### Table of elastic constant C44, elastic constant C11 and density for crystals of space group P-3m1

This table covers 9 crystals of space group P-3m1. Listed are elastic constant C44, elastic constant C11 and density, calculated at the PBEsol level with GPAW 26.7.0.

```
crystal     C44 (GPa)  C11 (GPa)  density (g/cm³)
GeSn             21.6       74.1             5.56
Pb3SeS2          50.3       99.0             8.00
SiSn             22.6       73.0             4.61
RbAgCl2           6.9       42.0             4.19
CaCd2Sb2         13.3       85.4             6.09
CdPb2Te2S        25.3       83.9             7.95
BaSi2            52.1      116.2             4.35
Sr3HfTi2O9      118.9      319.6             6.02
BaSnP2O8         35.6      182.2             4.18
```

Knowing elastic constant C44 gives no clear indication of density for these crystals. The 3 entries that contain tin have an average density of 4.78 g/cm³, compared with 6.10 g/cm³ for all other entries.